For 16 crystals that contain bismuth I calculated the formation energy, maximum zone-centre phonon frequency without LO shift and minimum optical phonon frequency with MACE-MPA-0, using MACE. The results are in the table.

```
crystal	formation energy (eV/atom)	max. phonon at Γ, no LO shift (cm⁻¹)	min. optical phonon at Γ (cm⁻¹)
LaGa2BiO6 (P-3m1)	-2.1913	676.9	61.73
NaNb2BiO6 (P4mm)	-2.1818	618.7	33.90
LuGa2BiO6 (P4/mmm)	-1.9935	751.8	-202.96
CaBi2O6 (P4_2/mnm)	-1.4883	611.9	62.10
NbSn2BiO6 (P4/mmm)	-1.4796	724.8	-220.82
LiBiO2 (R-3m)	-1.4666	385.7	-162.61
BiAsO4 (Cmmm)	-1.2033	690.2	49.35
KBiTe2 (R-3m)	-0.6544	136.1	63.71
Fe3Bi3S8 (R-3m)	-0.2220	265.9	32.00
Al4BiSbAs2 (R3m)	-0.2127	338.8	37.92
Ag2SnBiAsS6 (P312)	-0.1522	263.1	-74.20
Ge2Bi2Te5 (Cm)	-0.1464	155.7	-84.75
NaBi2 (cubic Laves)	-0.1211	80.7	-27.86
CaReBiSb (I4/mmm)	0.0335	151.5	-103.60
MnCdBi2 (P4/nmm)	0.2069	136.7	-38.44
CoAg2Bi (Heusler)	0.5002	109.3	39.89
```

Crystals with a higher formation energy mostly had a lower maximum zone-centre phonon frequency without LO shift. This did not hold for NbSn2BiO6 compared with NaNb2BiO6. With a higher formation energy of −1.4796 eV/atom against −2.1818 eV/atom, NbSn2BiO6 still had a higher maximum zone-centre phonon frequency without LO shift, 724.8 cm⁻¹ against 618.7 cm⁻¹. BiAsO4 and CaBi2O6 broke the trend as well: BiAsO4 had the higher formation energy (−1.2033 eV/atom against −1.4883 eV/atom), yet its maximum zone-centre phonon frequency without LO shift was higher than that of CaBi2O6 (690.2 cm⁻¹ against 611.9 cm⁻¹). We read each negative value in the phonon frequencies as an imaginary frequency. Its presence meant the structure was unstable in the form we had.